# Defect formation energy and outward shift of the neighbours of point defects in crystals that contain copper from calculation

Using the unnamed code, we computed the defect formation energy and outward shift of the neighbours of 9 point defects in crystals that contain copper at the r2SCAN level. The results are listed in the table.

| crystal | crystal structure | defect | defect formation energy (eV) | mean outward shift of neighbours (Å) |
|---|---|---|---|---|
| GaCuO2 | P6_3/mmc | O vacancy, cell of 31 atoms | 5.1 | -0.13 |
| Al3Cu | C2/m | Cu-on-Al antisite (next to 9 Al and 3 Cu), cell of 48 atoms | -0.3 | -0.04 |
| Ba2CuHgS4 | P4/mmm | Hg-on-S antisite (5-fold site), cell of 32 atoms | 1.9 | -0.03 |
| TaAlCu | Amm2 | Cu-on-Al antisite (next to 4 Al, 2 Cu and 6 Ta), cell of 36 atoms | 0.7 | -0.02 |
| CrCuS2 | R3m | Cu vacancy, cell of 27 atoms | 0.3 | 0.01 |
| Cu3Au4PdSn4 | C2/m | Pd-on-Cu antisite (site 1 of 3), cell of 36 atoms | -0.8 | 0.03 |
| ZnCuS2 | P-4m2 | Zn-on-Cu antisite, cell of 32 atoms | -1.4 | 0.05 |
| CaCuO2 | P4/mmm | Ca-on-Cu antisite, cell of 32 atoms | -2.7 | 0.11 |
| BaCuAs | P6_3/mmc | As-on-Cu antisite, cell of 24 atoms | 0.0 | 0.24 |

Of all entries, the defect formation energy is highest for the O vacancy in GaCuO2, at 5.1 eV, and lowest for the Ca-on-Cu antisite in CaCuO2, at -2.7 eV. In general, the outward shift of the neighbours decreases as the defect formation energy increases, so that a higher defect formation energy mostly goes with a smaller outward shift of the neighbours. This trend is not without exceptions. The Cu-on-Al antisite in TaAlCu has a higher defect formation energy than the Cu-on-Al antisite in Al3Cu (0.7 eV against -0.3 eV), yet its outward shift of the neighbours is larger (-0.02 Å against -0.04 Å). Another deviation is found when the As-on-Cu antisite in BaCuAs is compared with the Pd-on-Cu antisite in Cu3Au4PdSn4. The higher defect formation energy belongs to the As-on-Cu antisite in BaCuAs (0.0 eV, compared with -0.8 eV for the Pd-on-Cu antisite in Cu3Au4PdSn4), but the outward shift of the neighbours of the As-on-Cu antisite in BaCuAs, 0.24 Å, is larger than that of the Pd-on-Cu antisite in Cu3Au4PdSn4, 0.03 Å.

All defects considered are neutral, with energies given for atoms exchanged with the pure elements.